**Point defects in crystals that contain tin, calculated outward shift of the neighbours, maximum shift of a host atom and density of states near the Fermi level**

Values of outward shift of the neighbours, maximum shift of a host atom and density of states near the Fermi level for 14 point defects in crystals that contain tin follow. They were calculated with PBEsol in VASP.

| crystal | crystal structure | defect | mean outward shift of neighbours (Å) | max. shift of a host atom (Å) | DOS within 0.4 eV of the Fermi level (states/eV per atom) |
|---|---|---|---|---|---|
| SnAs | rock salt | Sn vacancy, cell of 31 atoms | 0.1 | 0.05 | 0.405 |
| Ni2AuSn | Heusler | Au vacancy, cell of 31 atoms | -0.1 | 0.06 | 0.557 |
| Nb2SnC | P6_3/mmc | Sn vacancy, cell of 31 atoms | 0.0 | 0.07 | 0.510 |
| LiMgPtSn | F-43m | Pt vacancy, cell of 31 atoms | 0.0 | 0.07 | 0.269 |
| TaSnS2 | P6_3/mmc | S vacancy, cell of 31 atoms | -0.1 | 0.09 | 0.334 |
| Cu2AuSn3 | P6_3/mmc | Au-on-Cu antisite, cell of 36 atoms | 0.1 | 0.10 | 0.318 |
| Ti2SnB | P6_3/mmc | Ti vacancy, cell of 31 atoms | -0.1 | 0.11 | 0.529 |
| Al3Ni4Sn | Im-3m | Al-on-Ni antisite, cell of 32 atoms | 0.1 | 0.11 | 0.301 |
| Ca2GaSn | Amm2 | Ga-on-Sn antisite, cell of 28 atoms | -0.1 | 0.12 | 0.447 |
| LiCdPtSn | F-43m | Pt vacancy, cell of 31 atoms | -0.1 | 0.14 | 0.258 |
| ZnSnAs2 | R3m | Zn-on-As antisite (next to 1 Sn and 3 Zn), cell of 28 atoms | 0.0 | 0.43 | 0.211 |
| Si5Sn | P3m1 | Sn vacancy (site 1 of 2), cell of 35 atoms | -0.7 | 0.80 | 0.170 |
| Si3GeSnC3 | P3m1 | Si vacancy (next to 3 C), cell of 31 atoms | 0.0 | 1.96 | 0.097 |
| Ge2Sn5C3 | P3m1 | Sn vacancy (site 5 of 5), cell of 29 atoms | -0.1 | 2.30 | 0.196 |

Crystals with a higher density of states near the Fermi level mostly have a smaller maximum shift of a host atom. Compared with the Pt vacancy in LiMgPtSn, the Ga-on-Sn antisite in Ca2GaSn has the higher density of states near the Fermi level (0.447 states/eV per atom against 0.269 states/eV per atom), yet its maximum shift of a host atom of 0.12 Å is larger than the 0.07 Å of the Pt vacancy in LiMgPtSn. The density of states near the Fermi level is highest for the Au vacancy in Ni2AuSn (0.557 states/eV per atom) and lowest for the Si vacancy in Si3GeSnC3 (0.097 states/eV per atom).